Calculations with PBE in VASP gave volume per atom and density for 8 crystals of two elements. The results are listed below. The column for mean atomic mass is not a result of the calculations. It is taken from the formula.

```
crystal	structure	mean atomic mass (u)	volume per atom (Å³)	density (g/cm³)
Cd3I2	P-3m1	118	42.52	4.62
Li2H	P-1	5	11.51	0.72
Ta3As4	Im-3m	120	18.59	10.75
Ti2Ga3	Pm-3m	61	21.79	4.65
Ta2Al3	P6mm	89	23.82	6.17
KC	Immm	26	26.80	1.58
Al4Ni	I4/m	33	14.68	3.77
Cr2W	P6/mmm	96	13.57	11.74
```

Cr2W has the highest density in the table, 11.74 g/cm³. The lowest density belongs to Li2H, with 0.72 g/cm³. Where the density is higher, the mean atomic mass is mostly higher too. Ta2Al3 does not follow this. Its density is higher than that of Cd3I2, 6.17 g/cm³ against 4.62 g/cm³. Yet its mean atomic mass is lower: 89 u against 118 u. Cd3I2 is less dense than Ta2Al3 although its atoms are heavier. They take up more room (42.52 Å³ per atom against 23.82 Å³). That is the whole reason, since density is mean atomic mass over volume per atom. Cd3I2 and Ti2Ga3 have nearly the same density, 4.62 g/cm³ and 4.65 g/cm³. Their mean atomic mass differs clearly: 118 u against 61 u.